Computed transverse speed of sound and band gap for crystals that contain sulfur

For 11 crystals that contain sulfur, the following table gives the transverse speed of sound and band gap as calculated with LDA in GPAW 26.7.0. We did not calculate the mean atomic mass. It is simply worked out from the chemical formula.

| crystal | structure | mean atomic mass (u) | transverse speed of sound (km/s) | band gap (eV) |
|---|---|---|---|---|
| K2Li2SeS | Imma | 33.9 | 2.68 | 2.9 |
| Be2CdS3 | I-4m2 | 37.8 | 3.34 | 2.6 |
| MgZnSeS | P3m1 | 50.2 | 2.43 | 1.6 |
| LiYS2 | R-3m | 40.0 | 3.17 | 1.6 |
| CsBiS2 | R-3m | 101.5 | 2.04 | 1.2 |
| NaCuS | P4/nmm | 39.5 | 2.73 | 0.4 |
| AgAuS | Cmcm | 112.3 | 1.18 | 0.2 |
| SnS | rock salt | 75.4 | 2.55 | 0.0 |
| Y4As2S3 | P-6m2 | 66.8 | 2.68 | 0.0 |
| HgS | zinc blende | 116.3 | 1.41 | 0.0 |
| ScRhS | half-Heusler | 60.0 | 2.47 | 0.0 |

Looking down the transverse speed of sound column, the largest value belongs to Be2CdS3 (3.34 km/s) and the smallest to AgAuS (1.18 km/s). As a rule of thumb, the transverse speed of sound tends to be lower where the mean atomic mass is higher. There are exceptions. Not every crystal fits, though. LiYS2 has a higher mean atomic mass than K2Li2SeS (40.0 u against 33.9 u), yet a higher transverse speed of sound (3.17 km/s against 2.68 km/s). SnS and MgZnSeS also go against the trend: SnS has the higher mean atomic mass (75.4 u against 50.2 u), yet its transverse speed of sound of 2.55 km/s is higher than the 2.43 km/s of MgZnSeS.